For 8 phosphorus-doped crystals that contain carbon, distance to the site's neighbours and change in volume per atom were computed with UPET 0.3.1 at the PET-OMAD-S level and are collected below.

| crystal | crystal structure | defect | mean distance to neighbours (Å) | change in volume (%) |
|---|---|---|---|---|
| Ta2NbC3 | I4/mmm | P-doped, cell of 30 atoms | 2.43 | 3.016 |
| ZrVC2 | P4/mmm | P-doped, cell of 32 atoms | 2.39 | 2.632 |
| Be2C | antifluorite | P-doped, cell of 24 atoms | 2.07 | 8.573 |
| Si2GeC | R3m | P-doped, cell of 28 atoms | 2.36 | 4.737 |
| W2C | P-31m | P-doped, cell of 27 atoms | 2.30 | 3.140 |
| MoCS | Cmc2_1 | P-doped, cell of 36 atoms | 1.75 | −0.099 |
| Si4SnC5 | P3m1 | P-doped, cell of 40 atoms | 2.17 | 2.905 |
| Ta2WMoC4 | Amm2 | P-doped, cell of 24 atoms | 2.35 | 3.325 |

In this set, change in volume per atom and distance to the site's neighbours appear unrelated. The largest distance to the site's neighbours in the table belongs to P-doped Ta2NbC3 (2.43 Å), the smallest to P-doped MoCS (1.75 Å).